What follows are the calculated volume per atom and density of 9 crystals of three elements. The method was PBE, and the program was VASP 6.6.1. No calculation was needed for the mean atomic mass. The chemical formula fixes it.

| crystal | structure | volume per atom (Å³) | mean atomic mass (u) | density (g/cm³) |
|---|---|---|---|---|
| ZrSi3O8 | R3m | 20.2 | 25.3 | 2.077 |
| Ti5C2N3 | I4/mmm | 9.8 | 30.5 | 5.168 |
| TaSi5C6 | R3 | 11.1 | 32.8 | 4.918 |
| Co3Ni2Si10 | I4/mmm | 12.9 | 38.3 | 4.917 |
| MgCu3S4 | P4mm | 19.1 | 42.9 | 3.734 |
| Si6Ge5C | P3m1 | 20.0 | 45.3 | 3.765 |
| Zn4SeS3 | Amm2 | 21.0 | 54.6 | 4.313 |
| Na2AuP | Cmcm | 22.1 | 68.5 | 5.137 |
| SiGe3Sn4 | Pm | 29.4 | 90.1 | 5.093 |

- The volume per atom spans a range from 9.8 Å³ for Ti5C2N3 to 29.4 Å³ for SiGe3Sn4.
- As a rule, the volume per atom is larger where the mean atomic mass is higher.
- The tendency does not hold for Co3Ni2Si10 and ZrSi3O8. Of the two, Co3Ni2Si10 has the higher mean atomic mass, at 38.3 u compared with 25.3 u. But its volume per atom of 12.9 Å³ is smaller than the 20.2 Å³ of ZrSi3O8.
- Among the crystals, 3 contain carbon. Their mean volume per atom is 13.6 Å³, compared with 20.8 Å³ for the others.